Using optPBE-vdW in VASP, we calculate the net spin moment per atom and density for each of 7 crystals of two elements. The table shows the values.

| crystal | net moment per atom (μB) | density (g/cm³) |
|---|---|---|
| FeNi (P4/mmm) | 1.6 | 8.35 |
| MnB (I4_1/amd) | 0.8 | 6.52 |
| MnIn2 (P4/mmm) | 0.7 | 7.23 |
| Ni3Pt (Cu3Au type) | 0.6 | 12.48 |
| MnGa2 (P4/mmm) | 0.5 | 6.63 |
| MnAl2 (P4/mmm) | 0.4 | 3.74 |
| TiAu2 (I4/mmm) | 0.1 | 14.06 |

Of all entries, FeNi shows the largest net spin moment per atom (1.6 μB) and TiAu2 the smallest net spin moment per atom (0.1 μB). No clear tendency connects net spin moment per atom and density in the table. With one element moving down its group, the net spin moment per atom rises each time, as the series MnAl2 0.4 μB, MnGa2 0.5 μB, MnIn2 0.7 μB shows.